Calculations with PBEsol in VASP 6.6.1 were performed for 7 crystals that contain nitrogen, and the resulting band gap and lattice thermal conductivity at 300 K are collected in the table below.

```
crystal            band gap (eV)  lattice thermal conductivity at 300 K (W/(m K))
B8PN7 (P3m1)                2.92                                              226
Si3N4 (I-43d)               3.95                                              187
P3N5 (Imm2)                 2.54                                               85
Al2GaInN4 (I-42m)           1.89                                               79
AlBN2 (Pmc2_1)              3.93                                               72
ScInN2 (P4/nmm)             0.40                                               13
YScIn2N4 (P2/m)             1.78                                                7
```

A higher lattice thermal conductivity at 300 K tends to go with a larger band gap in this table. This does not hold for P3N5 and AlBN2. The lattice thermal conductivity at 300 K of P3N5 is higher (85 W/(m K) against 72 W/(m K)), but its band gap is smaller (2.54 eV against 3.93 eV).